I calculated the volume per atom and electronic permittivity of 7 crystals that contain carbon with PBEsol, using the unnamed code, and the values are collected in the table below. Keep in mind that the mean atomic mass is not a computed result. It is fixed by the composition.

| crystal | volume per atom (Å³) | electronic relative permittivity | mean atomic mass (u) |
|---|---|---|---|
| TiSiC2 (R3m) | 11.6 | 13.297 | 25 |
| SiCN2 (Pmn2_1) | 8.9 | 5.687 | 17 |
| BC2N (P222_1) | 5.8 | 5.665 | 12 |
| CdCN2 (R-3m) | 13.0 | 4.618 | 38 |
| In2C3N6 (R-3c) | 14.1 | 4.176 | 32 |
| CaC2 (P4_2/mnm) | 16.8 | 3.822 | 21 |
| BaMgC4 (Cmmm) | 19.1 | 3.657 | 35 |

Where the volume per atom is larger, the electronic permittivity is mostly lower. I'd point out TiSiC2 and BC2N as a counterexample. TiSiC2 has a volume per atom of 11.6 Å³ and BC2N one of 5.8 Å³, while their electronic permittivities are 13.297 and 5.665, so the electronic permittivity of TiSiC2 is higher. I averaged the volume per atom separately: 10.4 Å³ for the 4 crystals that contain nitrogen, and 15.8 Å³ for the rest.